Below are the density of states near the Fermi level, lattice parameter a, density and formation energy of 9 crystals of space group I4mm that contain germanium. We calculated them with LDA, using VASP.

```
crystal    DOS within 0.2 eV of the Fermi level (states/eV per atom)  a (Å)  density (g/cm³)  formation energy (eV/atom)
SrMg2InGe                                                        0.3  4.481              4.5                       -0.45
SrPdGe3                                                          0.4  4.437              6.9                       -0.64
SrIrGe3                                                          0.3  4.428              8.4                       -0.61
SrNiGe3                                                          0.3  4.302              6.6                       -0.56
HfTi3Ge2                                                         0.9  3.655              8.0                       -0.70
Ti3NbGe2                                                         0.7  3.602              6.8                       -0.64
Ti3TaGe2                                                         0.7  3.597              8.4                       -0.60
WSiGe                                                            0.2  3.241             11.3                       -0.21
MoSiGe                                                           0.1  3.231              7.9                       -0.39
```

- Crystals with a higher density of states near the Fermi level tend to have a lower formation energy. The rule is not strict.
- Compare Ti3TaGe2 and SrPdGe3. Ti3TaGe2 has the higher density of states near the Fermi level, 0.7 states/eV per atom against 0.4 states/eV per atom. But its formation energy, -0.60 eV/atom, is higher than the -0.64 eV/atom of SrPdGe3.
- HfTi3Ge2 has the highest density of states near the Fermi level in the table, at 0.9 states/eV per atom. MoSiGe has the lowest density of states near the Fermi level, at 0.1 states/eV per atom.

With LDA, expect volumes slightly below measured values. The densities will be slightly high as a result.